**Band gaps of crystals that contain gallium**

In the table below, 15 crystals that contain gallium are listed together with their band gaps, which were calculated with AM05 using SIESTA 5.4.2. Prior to these calculations, all structures were relaxed with PBE. The mean atomic mass in the table is not a result of the calculations but follows from the formula.

```
crystal	mean atomic mass (u)	band gap (eV)
Al2GaBN4 (I-42m)	23.8	2.990
Al2GaBN4 (I-4)	23.8	2.999
Al2GaBN4 (Aem2)	23.8	2.894
GaAlN2 (P3m1)	31.2	2.664
Al2GaInO6 (R32)	33.5	2.638
AlGaPN (R3m)	35.4	0.000
GaInO3 (Cm)	46.5	0.954
Al2GaIn2P5 (Cm)	50.8	1.602
GaCuW2O8 (P2)	52.4	0.570
GaBSbAs (Pmm2)	69.3	0.000
GaInAsP (Pmc2_1)	72.6	0.374
Ga2Cu9Au (P3m1)	75.7	0.000
AlGaBSb3 (P3m1)	78.8	0.000
BaGa2As2 (P2_1/c)	85.3	1.153
Ga5In3Sb8 (Pm)	104.2	0.000
```

As a rule, the crystals with the larger band gap are those with the lower mean atomic mass. This does not hold for BaGa2As2 and AlGaPN. The band gap of BaGa2As2 is larger (1.153 eV against 0.000 eV), but its mean atomic mass is higher (85.3 u against 35.4 u). Averaged over the 5 crystals that contain nitrogen, the band gap is 2.309 eV, and averaged over the others, 0.729 eV.

No statement on whether all of these crystals can be made follows from calculations of this kind, and some of them exist only on paper.